## The minimum direct gap and volume per atom of crystals that contain aluminium

For 6 crystals that contain aluminium we list here the minimum direct gap and volume per atom, which were obtained from calculations with rev-vdW-DF2, carried out in VASP 6.6.1. Of the quantities in the table, only the mean atomic mass is not a calculated result, being given by the formula of each crystal.

```
crystal            mean atomic mass (u)  minimum direct gap (eV)  volume per atom (Å³)
Mg2Al2Se5 (P-3m1)                  55.3                     1.14                  23.4
AlB2N3 (P-6m2)                     15.1                     2.80                  10.7
Al3B3PN5 (Cm)                      17.9                     1.65                  12.1
InAlN2 (P3m1)                      42.5                     0.61                  12.3
AlB7N8 (Pmm2)                      13.4                     2.65                   9.4
AlSe (P6_3mc)                      53.0                     1.91                  25.1
```

Of the crystals listed, AlB2N3 has the largest minimum direct gap, 2.80 eV, and InAlN2 the smallest, at 0.61 eV. The mean atomic mass broadly moves against the minimum direct gap, so that crystals whose minimum direct gap is larger tend to have a mean atomic mass that is lower.

A departure from this tendency is seen for Mg2Al2Se5 and InAlN2. Of the two, Mg2Al2Se5 has the larger minimum direct gap, 1.14 eV compared with 0.61 eV, whereas its mean atomic mass, 55.3 u, is higher than the 42.5 u of InAlN2. Averaged over the 3 crystals that contain boron, the minimum direct gap comes to 2.37 eV, compared with 1.22 eV for the remainder.